# Table of volume per atom, density, effective hole mass and effective electron mass for crystals that contain indium

The table lists the volume per atom, density, effective hole mass and effective electron mass of 9 crystals that contain indium, calculated with HSE06 in the unnamed code.

```
crystal     structure  volume per atom (Å³)  density (g/cm³)  hole mass (mₑ)  electron mass (mₑ)
TaNbIn2O8          P2                12.040              7.3           1.872               1.107
Al2In3P5          R3m                23.542              3.9           0.285               0.364
Y2Sc2InN5        C2/m                12.863              5.8           0.574               0.357
MgGaInSe4         R3m                25.957              4.8           0.473               0.136
In2Cu2SeS3         C2                22.329              4.9           0.413               0.133
InCuSeS            Pm                23.134              5.2           0.310               0.114
In2Cu2Se3S         C2                23.998              5.4           0.338               0.100
In2Cu2Te3S         C2                28.073              5.7           0.247               0.098
Ga3In5Sb8       I-4m2                32.532              5.6           0.057               0.022
```

In most cases, a crystal with a larger volume per atom has a smaller effective hole mass. The tendency does not hold for MgGaInSe4 and InCuSeS: MgGaInSe4 has the larger volume per atom, 25.957 Å³ against 23.134 Å³, but a larger effective hole mass, 0.473 mₑ against 0.310 mₑ. Of all the crystals listed, Ga3In5Sb8 has the largest volume per atom (32.532 Å³) and TaNbIn2O8 the smallest (12.040 Å³).